Calculated band gap, mean nearest-neighbour distance and density of crystals that contain oxygen

Calculations with PBEsol in VASP 6.6.1 give the band gap, mean nearest-neighbour distance and density for the 8 crystals that contain oxygen in the table below. The mean atomic mass is fixed by the composition, so it is given here without any calculation.

```
crystal    structure  band gap (eV)  mean nearest-neighbour distance (Å)  density (g/cm³)  mean atomic mass (u)
SrSn2O3       P2_1/m            1.2                               2.1455             6.05                 62.17
Hf2TiMoO8      P-4m2            0.0                               2.0268             8.52                 52.40
Lu2TiAlO6      Fm-3m            0.0                               1.9986             8.23                 52.08
ZrHf2TiO8         P2            3.0                               2.0004             6.51                 52.01
Sr2CdTeO6       C2/m            1.8                               2.0805             6.17                 51.12
HfGe3O8         Immm            1.6                               1.9109             7.09                 43.70
ZrTi2NbO8      I-4m2            0.0                               1.8510             4.75                 33.99
CaSc2ZrO6     P4/mmm            1.4                               2.1211             4.29                 31.72
```

Lu2TiAlO6 and ZrHf2TiO8 have nearly the same mean nearest-neighbour distance, 1.9986 Å and 2.0004 Å, but clearly different band gaps: 0.0 eV and 3.0 eV. For these crystals, the band gap does not rise or fall in any regular way with the mean nearest-neighbour distance.

Keep in mind that PBEsol tends to give band gaps below those found in measurements. Some of these crystals exist only on paper, and calculations like these do not show which of them can be made.